The table below lists the maximum atomic spin moment, substitution energy, change in volume per atom and distance to the site's neighbours of 6 zinc-doped crystals, as I calculated them with PBEsol in VASP 6.6.1.

| crystal | crystal structure | defect | max. spin moment of an atom (μB) | substitution energy (eV) | change in volume (%) | mean distance to neighbours (Å) |
|---|---|---|---|---|---|---|
| Mg3MnNi2 | Fd-3m | Zn-doped, cell of 24 atoms | 3.0 | -0.367 | 0.66 | 2.4544 |
| AlN | wurtzite | Zn-doped, cell of 48 atoms | 0.2 | 4.644 | 0.60 | 2.0051 |
| NiPd | R-3m | Zn-doped, cell of 32 atoms | 0.8 | -1.072 | 0.55 | 2.6547 |
| AlGaO3 | R3c | Zn-doped, cell of 40 atoms | 0.1 | 3.056 | 0.41 | 2.0659 |
| AlGaCu2O4 | P-3m1 | Zn-doped, −1.2% biaxial strain in the (0001) plane, cell of 32 atoms | 0.1 | 5.059 | 0.15 | 2.0257 |
| Fe2As | P4/nmm | Zn-doped, cell of 24 atoms | 2.0 | 1.114 | 0.03 | 2.5285 |

The distance to the site's neighbours and the substitution energy tend to move in opposite directions, with some exceptions. One deviation concerns Zn-doped AlGaCu2O4 and Zn-doped AlN: with 2.0257 Å against 2.0051 Å, Zn-doped AlGaCu2O4 has the larger distance to the site's neighbours, yet its substitution energy, 5.059 eV, is higher than the 4.644 eV of Zn-doped AlN. The defects carry no charge, and each energy assumes that atoms are exchanged with the pure elements.